Here we look at 9 crystals with the cubic perovskite structure. The table shows their volume per atom and density. We calculated these values with PBE, using VASP 6.6.1. The mean atomic mass was not computed by the program. It is simply worked out from the formula.

```
crystal  volume per atom (Å³)  density (g/cm³)  mean atomic mass (u)
ScSbTe3                  36.7              5.0                   110
NbNiTe3                  31.3              5.7                   107
PtWS3                    20.1              7.9                    95
NaCaI3                   46.4              3.2                    89
CrGaPd3                  19.3              7.6                    88
SnBiF3                   20.3              6.3                    77
ScTlS3                   25.6              4.5                    69
RbSbS3                   30.8              3.3                    61
KTaO3                    13.1              6.8                    54
```

Now compare the density with the volume per atom. Crystals with a higher density mostly have a smaller volume per atom. This is a tendency, not a strict rule. Take ScSbTe3 and RbSbS3 as a counterexample. Their density values are 5.0 g/cm³ and 3.3 g/cm³. Their volume per atom values are 36.7 Å³ and 30.8 Å³. So ScSbTe3 has the higher density, but its volume per atom is larger. Density depends on two things. One is the mean atomic mass. The other is the volume per atom. For ScSbTe3, the volume per atom is larger than for RbSbS3. But the mean atomic mass is also larger, 110 u against 61 u. That larger mass is why ScSbTe3 is the denser crystal. The volume per atom is largest for NaCaI3. Its value is 46.4 Å³. The volume per atom is smallest for KTaO3. Its value is 13.1 Å³.